Calculations with CHGNet 0.3.0 in the chgnet package gave the volume per atom and density of 11 crystals of space group P3m1, which are collected in the table. Unlike the other columns, the mean atomic mass was not calculated but derived from the formula.

```
crystal,volume per atom (Å³),density (g/cm³),mean atomic mass (u)
MgZnS2,21.65,2.949,38
TiNbVN3,9.88,6.545,39
VMnAsP,13.78,6.382,53
Zn2SeS,21.90,4.584,60
ZnCd5S6,25.25,4.493,68
GeSn4C3,19.05,6.357,73
SiSn,27.73,4.396,73
CoNi4Cu2Pt,11.89,10.752,77
Al2CoPt,14.31,8.932,77
InAlSb2,33.16,4.824,96
FeCoPt,12.88,13.315,103
```

Among these crystals the volume per atom is largest for InAlSb2 (33.16 Å³) and smallest for TiNbVN3 (9.88 Å³). In general, the volume per atom is smaller where the density is higher. Compared with MgZnS2, InAlSb2 has a higher density, 4.824 g/cm³ against 2.949 g/cm³. Its volume per atom, however, is larger: 33.16 Å³ against 21.65 Å³. That InAlSb2 is denser than MgZnS2, while having the larger volume per atom, is explained by the masses of its atoms. They average 96 u, compared with 38 u in MgZnS2, and this outweighs the difference in volume. The 3 crystals that contain platinum have a mean volume per atom of 13.03 Å³. The others have a mean of 21.55 Å³.